## Table of lattice parameter c, heat capacity at 300 K and bulk modulus for crystals of space group C2/m that contain oxygen

This table covers 10 crystals of space group C2/m that contain oxygen. Its columns give the lattice parameter c, heat capacity at 300 K and bulk modulus. The numbers come from PET-OMAD-S calculations run in UPET.

| crystal | c (Å) | isobaric heat capacity at 300 K (J/(K·mol of atoms)) | bulk modulus (GPa) |
|---|---|---|---|
| NaLi2Rh3O6 | 5.134 | 20.23 | 125.2 |
| Y2Si2O7 | 4.730 | 17.42 | 140.5 |
| In2Si2O7 | 4.721 | 17.30 | 157.8 |
| ScGa2Cu3O6 | 5.961 | 19.74 | 153.9 |
| Sc2GaCu3O6 | 5.949 | 19.74 | 148.7 |
| InCu3Rh2O6 | 5.965 | 19.29 | 159.4 |
| Al2InCu3O6 | 5.942 | 18.86 | 161.0 |
| Sc2Si2O7 | 4.697 | 16.93 | 164.2 |
| AlIn2Cu3O6 | 6.005 | 19.60 | 146.8 |
| Al2O3 | 5.646 | 16.30 | 186.2 |

The heat capacity at 300 K and the bulk modulus tend to move in opposite directions. Where the heat capacity at 300 K is higher, the bulk modulus is usually lower. A few crystals may not follow this. Be careful with this trend. For ScGa2Cu3O6, the heat capacity at 300 K is 19.74 J/(K·mol of atoms) and the bulk modulus is 153.9 GPa. For Y2Si2O7, the heat capacity at 300 K is 17.42 J/(K·mol of atoms) and the bulk modulus is 140.5 GPa. Here the higher heat capacity at 300 K comes with a bulk modulus that is higher. Let us start with the bulk modulus. Al2O3 has the highest bulk modulus in the table, at 186.2 GPa. NaLi2Rh3O6 has the lowest, at 125.2 GPa. Let us compare averages. The 3 crystals that contain aluminium have a mean bulk modulus of 164.7 GPa. The rest have a mean bulk modulus of 150.0 GPa.